**Density, minimum optical phonon frequency and maximum zone-centre phonon frequency without LO shift of crystals of space group Pm, as calculated**

Let's start with the table. It holds the density, minimum optical phonon frequency and maximum zone-centre phonon frequency without LO shift of 9 crystals of space group Pm, all computed with PET-MAD-S 1.6 in UPET 0.3.1.

```
crystal      density (g/cm³)  min. optical phonon at Γ (cm⁻¹)  max. phonon at Γ, no LO shift (cm⁻¹)
ZrTiH2                   5.1                              107                               1538.26
K2TaNbO6                 5.8                             −104                                770.61
AlIn2AsN4                5.8                               79                                765.00
Ga2In2SbN3               6.7                               47                                661.11
Si3GeSn2P8               3.4                             −112                                530.76
Y2GaBSb4                 5.7                               52                                526.12
TiTaSi2                  7.7                              −95                                418.95
W2Mo2Si5Ge3              9.1                              136                                405.65
V2W2Si5Ge3               8.4                              130                                404.93
```

Of all the crystals here, W2Mo2Si5Ge3 has the highest density, at 9.1 g/cm³, and Si3GeSn2P8 has the lowest, at 3.4 g/cm³. In general, a higher maximum zone-centre phonon frequency without LO shift comes with a lower density in this table, with some exceptions. One pair that breaks the pattern is K2TaNbO6 and Si3GeSn2P8. The maximum zone-centre phonon frequency without LO shift of K2TaNbO6 is 770.61 cm⁻¹ and that of Si3GeSn2P8 is 530.76 cm⁻¹, yet the density of K2TaNbO6, 5.8 g/cm³, is higher than the 3.4 g/cm³ of Si3GeSn2P8. Take Si3GeSn2P8 and Y2GaBSb4, with maximum zone-centre phonon frequency without LO shift values of 530.76 cm⁻¹ and 526.12 cm⁻¹. Those are nearly the same, but the density comes out as 3.4 g/cm³ for Si3GeSn2P8 and 5.7 g/cm³ for Y2GaBSb4.

The negative numbers in the frequency column aren't really negative. They stand for imaginary frequencies, and an imaginary frequency tells you the structure is not stable as it is built here.